Defect formation energy, maximum shift of a host atom and outward shift of the neighbours for point defects in crystals that contain barium

Here we look at 10 point defects in crystals that contain barium. For each one, the table gives the defect formation energy, maximum shift of a host atom and outward shift of the neighbours, calculated with PET-MAD-S 1.6 using UPET.

```
crystal     crystal structure                                      defect  defect formation energy (eV)  max. shift of a host atom (Å)  mean outward shift of neighbours (Å)
BaSrGe2O6              P4/mmm         Ge-on-Sr antisite, cell of 40 atoms                         6.129                          0.134                                 0.002
BaPd2As2               P4/mmm                Ba vacancy, cell of 29 atoms                         4.173                          0.121                                 0.003
BaCaAu2Sb2              P-3m1                Ca vacancy, cell of 23 atoms                         3.621                          0.084                                -0.009
BaSrSi4                 I-4m2                Sr vacancy, cell of 29 atoms                         3.337                          0.064                                -0.004
Ba2MgP2                  Ibam                Mg vacancy, cell of 29 atoms                         2.483                          0.490                                 0.203
BaTaS3               P6_3/mmc                Ta vacancy, cell of 29 atoms                         1.798                          0.394                                 0.087
Ba3C                 P6_3/mcm                Ba vacancy, cell of 23 atoms                         1.440                          0.406                                 0.386
BaGa6Ir                P4/mmm         Ga-on-Ir antisite, cell of 32 atoms                         1.082                          0.116                                 0.116
BaMoO3       cubic perovskite                Mo vacancy, cell of 34 atoms                         0.560                          0.222                                 0.221
BaSrAl2As2                 Pm  Al vacancy (site 1 of 2), cell of 23 atoms                        -0.179                          0.399                                 0.031
```

There is a tendency here: a larger outward shift of the neighbours usually goes along with a larger maximum shift of a host atom. The Ga-on-Ir antisite in BaGa6Ir and the Ge-on-Sr antisite in BaSrGe2O6 go against this. With 0.116 Å, the Ga-on-Ir antisite in BaGa6Ir has the larger outward shift of the neighbours (for the Ge-on-Sr antisite in BaSrGe2O6 it is 0.002 Å), but the maximum shift of a host atom of the Ga-on-Ir antisite in BaGa6Ir, 0.116 Å, is smaller than that of the Ge-on-Sr antisite in BaSrGe2O6, 0.134 Å. A further exception shows up when we compare the Mo vacancy in BaMoO3 with the Al vacancy in BaSrAl2As2. Even though the Mo vacancy in BaMoO3 has the larger outward shift of the neighbours of the two (0.221 Å versus 0.031 Å), the maximum shift of a host atom of the Mo vacancy in BaMoO3 is smaller, with 0.222 Å while the Al vacancy in BaSrAl2As2 reaches 0.399 Å. The crystals that contain strontium, 3 in all, have a mean outward shift of the neighbours of 0.010 Å, while the other crystals have a mean of 0.144 Å. Of all the crystals in the table, the Ba vacancy in Ba3C has the largest outward shift of the neighbours, 0.386 Å, and the Ca vacancy in BaCaAu2Sb2 has the smallest, -0.009 Å.